Collected here are 7 crystals that contain titanium together with their density and volume per atom, as calculated in ABINIT with PBE+D3(BJ). The column with the mean atomic mass comes from the formula of each crystal, not from the calculations.

```
crystal  structure  density (g/cm³)  volume per atom (Å³)  mean atomic mass (u)
TiAl3       I4/mmm             3.50                 15.30                  32.2
TiSi2         Cmcm             4.20                 13.70                  34.7
TiSi          Cmmm             4.53                 13.92                  38.0
TiB2        P6/mmm             4.63                  8.31                  23.2
TiTe2    CdI2 type             6.62                 25.35                 101.0
TiRh        P4/mmm             8.65                 14.47                  75.4
TiAu       WC type            12.26                 16.58                 122.4
```

The volume per atom and the mean atomic mass largely go together: a larger volume per atom usually comes with a higher mean atomic mass. TiAl3 and TiSi provide a counterexample. The volume per atom of TiAl3 is larger (15.30 Å³ against 13.92 Å³), but the mean atomic mass of TiAl3 is lower (32.2 u against 38.0 u). Of the crystals in the table, TiTe2 has the largest volume per atom, at 25.35 Å³, while TiB2 has the smallest, at 8.31 Å³.